Computed maximum atomic spin moment, change in volume per atom and distance to the site's neighbours across point defects in crystals that contain gallium

This table brings together the maximum atomic spin moment, change in volume per atom and distance to the site's neighbours of 7 point defects in crystals that contain gallium. The numbers come from calculations with PBE in VASP.

```
crystal     crystal structure                      defect  max. spin moment of an atom (μB)  change in volume (%)  mean distance to neighbours (Å)
Ga2NiO4                   R3m  Li-doped, cell of 28 atoms                             1.600                  -1.3                             1.98
GaInSbAs                 P3m1  Ti-doped, cell of 32 atoms                             0.569                  -1.0                             2.64
Al2Ga2AsN3               P3m1  Fe-doped, cell of 32 atoms                             3.264                  -0.9                             2.07
Al5GaN6                  P31m                     5.56% C                             0.275                   1.0                             1.97
Al2GaInO6                  R3                     16.7% N                             0.517                   2.1                             2.00
Al3GaO6                    R3                    8.33% Sn                             0.316                   4.1                             2.19
AlGaO3                   C2/m                    16.7% Pb                             0.211                   4.9                             2.16
```

There is no clear link between the change in volume per atom and the distance to the site's neighbours in these results. At the top of the range, the distance to the site's neighbours of Ti-doped GaInSbAs is largest, at 2.64 Å. At the bottom sits Al5GaN6 with 5.56% C, with 1.97 Å.